## Volume per atom and density of crystals of space group Cm

For 16 crystals of space group Cm I have put together the volume per atom and density below. None of these numbers are measured. They come from PET-OMat-S calculations run in UPET. I should add that the mean atomic mass was not calculated in the runs. You get it from the formula alone.

```
crystal      volume per atom (Å³)  density (g/cm³)  mean atomic mass (u)
TiV3O8                      12.06             3.77                    27
Si21Ge2Sn                   21.19             2.79                    36
AlGa5P6                     20.90             3.72                    47
Si3Ge5                      22.40             4.15                    56
La3YO6                      15.91             6.28                    60
Zn2Cd3S5                    23.59             4.42                    63
Zn4TeSeS2                   23.20             4.76                    67
Al3BSb4                     27.14             4.43                    72
W3MoSi7Ge                   13.86             9.15                    76
Si3Ge5SnPb                  25.36             5.06                    77
TaNb3As2P2                  16.94             8.23                    84
MgZnTe2                     32.02             4.47                    86
Ga5InSb4As2                 28.84             5.28                    92
NbAsI                       27.41             5.95                    98
ZnCdHgTe3                   34.10             6.18                   127
Bi3SbTe5Se                  36.00             6.76                   147
```

The volume per atom ranges from 12.06 Å³ for TiV3O8 up to 36.00 Å³ for Bi3SbTe5Se. As a rough guide, the crystals whose mean atomic mass is higher are mostly also the ones whose volume per atom is larger. The tendency does not hold for W3MoSi7Ge and Si3Ge5. Although W3MoSi7Ge has a higher mean atomic mass (76 u against 56 u), its volume per atom (13.86 Å³) is smaller than that of Si3Ge5 (22.40 Å³). TaNb3As2P2 and Zn2Cd3S5 go against the trend as well. The mean atomic mass of TaNb3As2P2 is higher (84 u compared with 63 u), but its volume per atom (16.94 Å³) is smaller than that of Zn2Cd3S5 (23.59 Å³). The 4 crystals that contain tellurium have a mean volume per atom of 31.33 Å³, the others one of 21.30 Å³.